For 16 crystals that contain tungsten I calculated the density, basal-plane Drude plasma energy, c-axis product of resistivity and mean free path and mean nearest-neighbour distance with PBEsol, using VASP, and collected the results in the table below. Bear in mind that some of these crystals exist only on paper, and calculations of this kind cannot tell whether all of them can be made.

| crystal | density (g/cm³) | basal-plane Drude plasma energy (eV) | c-axis product of resistivity and mean free path (×10⁻¹⁶ Ω m²) | mean nearest-neighbour distance (Å) |
|---|---|---|---|---|
| VWSi2Ge2 (P4/mmm) | 8.772 | 3.773 | 54.4 | 2.62 |
| HfWSi (P3m1) | 12.435 | 3.758 | 33.7 | 2.55 |
| TaW2CN2 (P3m1) | 15.678 | 4.653 | 16.1 | 2.18 |
| ZrVWC2 (R3m) | 9.685 | 4.164 | 15.1 | 2.12 |
| Pt3W (I4/mmm) | 21.299 | 5.553 | 14.5 | 2.74 |
| HfV2WN2 (P4mm) | 11.852 | 6.329 | 13.5 | 2.09 |
| Ti2W3 (I4/mmm) | 13.589 | 5.748 | 12.1 | 2.70 |
| WMoSiC (P3m1) | 10.734 | 3.532 | 11.3 | 2.28 |
| TaWN2 (P3m1) | 13.306 | 4.375 | 11.1 | 1.96 |
| FeW (P4/mmm) | 14.849 | 4.550 | 10.9 | 2.57 |
| WMoN (I4_1md) | 13.720 | 5.412 | 9.3 | 2.09 |
| CoW (P4/mmm) | 15.829 | 6.833 | 8.8 | 2.61 |
| TaWMoP3 (R3) | 10.478 | 4.335 | 8.3 | 2.46 |
| TiTaW2 (P4mm) | 15.317 | 7.121 | 7.1 | 2.73 |
| AlWMo (I4mm) | 11.087 | 4.370 | 6.9 | 2.67 |
| WMo2 (P4/mmm) | 13.440 | 7.957 | 6.5 | 2.72 |

The highest basal-plane Drude plasma energy in the table belongs to WMo2 (7.957 eV). The lowest belongs to WMoSiC (3.532 eV). As a rough rule, crystals with a higher density here also tend to have a higher basal-plane Drude plasma energy, though not in every case.

For TaW2CN2 and WMo2, the density is 15.678 g/cm³ and 13.440 g/cm³, and the basal-plane Drude plasma energy is 4.653 eV and 7.957 eV. Here the crystal with the higher density has the lower basal-plane Drude plasma energy, against the tendency. Compare TaWN2 and WMo2. Their density is almost equal, 13.306 g/cm³ and 13.440 g/cm³, while the basal-plane Drude plasma energy is 4.375 eV for TaWN2 and 7.957 eV for WMo2. The 3 crystals that contain silicon have a mean basal-plane Drude plasma energy of 3.688 eV, and the rest have a mean of 5.492 eV.